Crystals that contain niobium: calculated density, volume per atom and formation energy

In the table, calculated values of the density, volume per atom and formation energy are given for 10 crystals that contain niobium. The calculations were performed with the unnamed plane-wave code at the PBE+D3(BJ) level. The mean atomic mass is not a result of the calculations but follows directly from the chemical formula.

```
crystal            density (g/cm³)  mean atomic mass (u)  volume per atom (Å³)  formation energy (eV/atom)
Nb3SnS8 (Imm2)                 4.6                    54                19.710                       -0.88
Nb3MoSeS7 (P3m1)               5.0                    57                18.714                       -1.07
ZrHf2Nb2S10 (Cm)               5.2                    64                20.185                       -1.45
NbMo3Se2S6 (P3m1)              5.6                    61                18.169                       -0.96
NbSeS (P3m1)                   5.7                    68                19.961                       -1.01
Nb4Te3S5 (Cm)                  6.0                    76                21.229                       -0.91
Nb3WSe4S4 (P1)                 6.4                    76                19.755                       -0.95
NbSn3Se8 (P-6m2)               6.4                    90                23.386                       -0.29
Nb3WTe3S5 (Cm)                 6.7                    84                20.867                       -0.83
NbW3Se8 (P-6m2)                8.8                   106                20.139                       -0.63
```

- Where the mean atomic mass is higher, the formation energy is mostly higher too.
- A departure from this tendency is seen for NbSeS and Nb3SnS8. Although the mean atomic mass of NbSeS (68 u) is higher than that of Nb3SnS8 (54 u), its formation energy is lower, at -1.01 eV/atom against -0.88 eV/atom.
- Among the crystals listed, the formation energy is highest for NbSn3Se8, at -0.29 eV/atom, and lowest for ZrHf2Nb2S10, at -1.45 eV/atom.